**Distance to the site's neighbours and substitution energy across point defects in crystals that contain nitrogen**

Here we give the distance to the site's neighbours and substitution energy for 10 point defects in crystals that contain nitrogen. These are calculated values, obtained with r2SCAN+SOC in the unnamed plane-wave code.

| crystal | crystal structure | defect | mean distance to neighbours (Å) | substitution energy (eV) |
|---|---|---|---|---|
| Ti2InN | P6_3/mmc | Cd-doped, cell of 32 atoms | 3.027 | 0.26 |
| Sc3InN2 | P6_3/mmc | As-doped, cell of 36 atoms | 2.511 | 3.24 |
| NbN | WC type | Pt-doped, cell of 36 atoms | 2.408 | 4.95 |
| ScN | rock salt | Y-doped, cell of 54 atoms | 2.325 | 1.02 |
| Ta4NbN5 | P-6m2 | Mo-doped, cell of 40 atoms | 2.218 | 1.72 |
| TaN | WC type | Nb-doped, −2.4% biaxial strain in the (0001) plane, cell of 36 atoms | 2.210 | 0.01 |
| MoN | P6_3mc | Re-doped, cell of 32 atoms | 2.164 | 1.49 |
| InN | wurtzite | Rh-doped, cell of 36 atoms | 2.003 | 3.57 |
| Zn2GeSnN4 | Pc | Ga-doped, cell of 32 atoms | 1.935 | 1.19 |
| BN | wurtzite | Ga-doped, cell of 72 atoms | 1.791 | 4.56 |

The substitution energy ranges from 0.01 eV for Nb-doped TaN to 4.95 eV for Pt-doped NbN. No clear relation between distance to the site's neighbours and substitution energy shows up in this table.